Using VASP 6.6.1 with PBEsol, the change in volume per atom and distance to the site's neighbours were computed for 9 point defects in crystals that contain tin. The table below summarises the results.

```
crystal      crystal structure                      defect  change in volume (%)  mean distance to neighbours (Å)
Sn4PbTe5                I4/mmm                      25% Sb                -0.585                            3.141
SrSnS3                    Pnma                    12.5% In                -0.052                            2.631
RuSn2                   I4/mcm  Pt-doped, cell of 24 atoms                 0.658                            2.829
KSnO3                     P4mm                    12.5% Pb                 1.157                            2.124
Si4SnC5                    R3m                       25% P                -0.916                            1.884
TiCd2SnO6                   R3  Al-doped, cell of 40 atoms                -1.957                            1.942
Si4Ge3Sn2C3               P3m1                     11.1% N                 0.326                            1.835
AuSn4                     Ccce                      25% Pt                -1.252                            2.796
SiSn                      P3m1  Pb-doped, cell of 24 atoms                 0.497                            2.822
```

The distance to the site's neighbours ranged from 1.835 Å for Si4Ge3Sn2C3 with 11.1% N to 3.141 Å for Sn4PbTe5 with 25% Sb. No clear relation between the distance to the site's neighbours and the change in volume per atom was apparent in this table. Although their distance to the site's neighbours was almost identical, 2.796 Å for AuSn4 with 25% Pt and 2.822 Å for Pb-doped SiSn, the two differed clearly in change in volume per atom, with -1.252 % against 0.497 %.